**Crystals that contain tungsten: Poisson's ratio and Fermi velocity**

This section collects Poisson's ratio and Fermi velocity for 7 crystals that contain tungsten. The values are results of r2SCAN calculations carried out with VASP 6.6.1.

```
crystal,Poisson's ratio,mean Fermi velocity (×10⁵ m/s)
WN (NiAs type),0.2509,8.366
NbW (Fd-3m),0.3645,7.241
TaW (CsCl type),0.3823,6.906
WS3 (ReO3 type),0.3079,5.383
HfW (Cmmm),0.3496,5.154
InW3 (Fm-3m),0.3953,4.304
HfWSi (P3m1),0.4036,3.365
```

The Fermi velocity and the Poisson's ratio tend to move in opposite directions: a higher Fermi velocity usually comes with a lower Poisson's ratio. Not every pair follows the rule. For NbW the Fermi velocity is 7.241 ×10⁵ m/s and for WS3 it is 5.383 ×10⁵ m/s, yet the Poisson's ratio of NbW (0.3645) is higher than that of WS3 (0.3079). At the upper end of the Fermi velocity column stands WN with 8.366 ×10⁵ m/s. At the lower end stands HfWSi with 3.365 ×10⁵ m/s.